**Results for films that contain carbon: surface energy and mean nearest-neighbour distance**

The table below lists the surface energy and mean nearest-neighbour distance of 10 films that contain carbon, calculated with SevenNet-0 in SevenNet.

| crystal | crystal structure | film | surface energy (J/m²) | mean nearest-neighbour distance (Å) |
|---|---|---|---|---|
| Ti2C(001) | Fd-3m | 4.3 Å | 1.8 | 2.062 |
| W2C(001) | Pbcn | 7.8 Å | 4.0 | 2.065 |
| TiMoC2(10-10) | R-3m | 4.4 Å | 3.3 | 2.011 |
| HfC(001) | rock salt | 7.0 Å | 1.8 | 2.290 |
| ZrTiCN(110) | P4/mmm | 6.7 Å | 1.3 | 2.139 |
| Al2TeC(11-20) | R3m | 7.3 Å | 0.4 | 2.082 |
| HgSnCO(11-20) | R3m | 7.2 Å | 0.6 | 2.055 |
| Nb2CN(11-20) | R-3m | 6.3 Å | 2.0 | 2.092 |
| HfNbC2(11-20) | R-3m | 9.7 Å | 2.9 | 2.180 |
| Hf2CO(10-10) | R-3m | 5.6 Å | 2.1 | 2.119 |

The surface energy and the mean nearest-neighbour distance vary largely independently of each other in these data. At the upper end of the surface energy values is W2C(001) with 4.0 J/m². At the lower end is Al2TeC(11-20) with 0.4 J/m².